The outward shift of the neighbours, defect formation energy and maximum shift of a host atom of point defects in crystals that contain selenium

In the following table, 13 point defects in crystals that contain selenium are compared by their outward shift of the neighbours, defect formation energy and maximum shift of a host atom, each value calculated with SevenNet-0 in SevenNet.

| crystal | crystal structure | defect | mean outward shift of neighbours (Å) | defect formation energy (eV) | max. shift of a host atom (Å) |
|---|---|---|---|---|---|
| Bi2Se3O10 | C2/c | Se vacancy (4-fold site), cell of 29 atoms | -0.81 | 4.7 | 1.67 |
| Zn3Cd3Te4Se2 | P3m1 | Se vacancy (next to 3 Cd and 1 Zn), cell of 35 atoms | -0.33 | 2.8 | 0.69 |
| Ga8Se5S3 | – | Ga vacancy (site 1 of 8), sheet, cell of 31 atoms | -0.31 | 2.0 | 1.32 |
| ZnCdSeS | P3m1 | Cd vacancy (site 1 of 3), cell of 35 atoms | -0.28 | 2.2 | 0.37 |
| LiBiSe2 | R-3m | Se-on-Bi antisite, cell of 28 atoms | -0.17 | 1.8 | 0.18 |
| ZnCdTeSe | Cm | Zn-on-Cd antisite (site 2 of 3), cell of 24 atoms | -0.13 | 0.0 | 0.17 |
| CaSeO4 | I4_1/a | O vacancy, cell of 23 atoms | -0.11 | 0.8 | 0.24 |
| CuBiSeO | P4/nmm | Cu vacancy, cell of 31 atoms | -0.04 | -0.3 | 0.07 |
| WSe2 | – | W vacancy, sheet, cell of 35 atoms | -0.03 | 2.5 | 0.06 |
| Mg4Te3Se | P3m1 | Mg vacancy (site 3 of 4), −1% biaxial strain in the (0001) plane, cell of 31 atoms | -0.03 | 3.1 | 0.13 |
| PbSe | rock salt | Pb-on-Se antisite, cell of 32 atoms | 0.07 | 0.6 | 0.07 |
| Zn2SeS | R3m | Se-on-S antisite, cell of 28 atoms | 0.08 | 0.2 | 0.08 |
| Li8SeS3 | Pm-3m | Li-on-Se antisite, cell of 48 atoms | 0.26 | 4.6 | 0.26 |

A tendency can be seen for the outward shift of the neighbours to be smaller in crystals whose maximum shift of a host atom is larger. Against this trend, the Li-on-Se antisite in Li8SeS3 has a larger maximum shift of a host atom than the Cu vacancy in CuBiSeO (0.26 Å and 0.07 Å), but an outward shift of the neighbours that is larger, 0.26 Å as opposed to -0.04 Å. The outward shift of the neighbours spans from -0.81 Å for the Se vacancy in Bi2Se3O10 up to 0.26 Å for the Li-on-Se antisite in Li8SeS3. A mean outward shift of the neighbours of -0.34 Å is found for the 3 crystals that contain bismuth, compared with -0.08 Å for the others. Only neutral defects are treated. For their energies, atoms are exchanged with the pure elements.